## Calculated effective electron mass, minimum direct gap and formation energy, crystals of space group Imma

9 crystals of space group Imma, each with its effective electron mass, minimum direct gap and formation energy. The numbers come from my PBE calculations in VASP.

```
crystal   electron mass (mₑ)  minimum direct gap (eV)  formation energy (eV/atom)
SrPbO3                  0.44                    0.461                      -1.720
LiBiI4                  0.40                    1.743                      -0.839
PtSnSe4                 0.38                    0.412                      -0.379
Mg2SnO4                 0.30                    2.548                      -2.287
MgAlInO4                0.30                    2.562                      -2.371
ScInCdO4                0.26                    1.927                      -2.128
HfSnS4                  0.18                    0.350                      -0.910
GaInCdO4                0.16                    1.027                      -1.529
BaSnO3                  0.13                    0.442                      -2.198
```

Crystals with a higher formation energy mostly have a smaller minimum direct gap. LiBiI4 and BaSnO3 go against this. LiBiI4 has the higher formation energy (-0.839 eV/atom against -2.198 eV/atom), yet its minimum direct gap is larger: 1.743 eV against 0.442 eV. I split the table: 3 crystals contain indium, with a mean minimum direct gap of 1.839 eV. The rest have a mean of 0.993 eV. The minimum direct gap ranges from 0.350 eV for HfSnS4 to 2.562 eV for MgAlInO4.